Listed below are 6 crystals that contain gallium with their orbital moment of the most magnetic element, net spin moment per atom and magnetocrystalline anisotropy energy, as obtained from PBEsol calculations in GPAW.

| crystal | structure | orbital moment of the most magnetic element (μB) | net moment per atom (μB) | magnetic anisotropy, positive for an easy axis (meV/atom) |
|---|---|---|---|---|
| Sc2GaCo | P4/mmm | 0.041 | 0.1 | 0.002 |
| Mn6AlGa | P4/mmm | 0.010 | 0.7 | −0.074 |
| MnGaNi2 | I4/mmm | 0.037 | 1.0 | −0.114 |
| Ga2Fe4Co | R-3m | 0.059 | 1.2 | 0.061 |
| GaFe3 | P6_3/mmc | 0.063 | 1.6 | −0.155 |
| GaFe3Co4 | P4/mmm | 0.068 | 1.8 | −0.007 |

Sc2GaCo has the smallest net spin moment per atom in the table, at 0.1 μB. The largest net spin moment per atom, 1.8 μB, is found for GaFe3Co4. The table shows a tendency for the orbital moment of the most magnetic element to be higher in crystals whose net spin moment per atom is larger. An exception is Mn6AlGa: its net spin moment per atom is larger than that of Sc2GaCo (0.7 μB against 0.1 μB), but its orbital moment of the most magnetic element is lower (0.010 μB against 0.041 μB).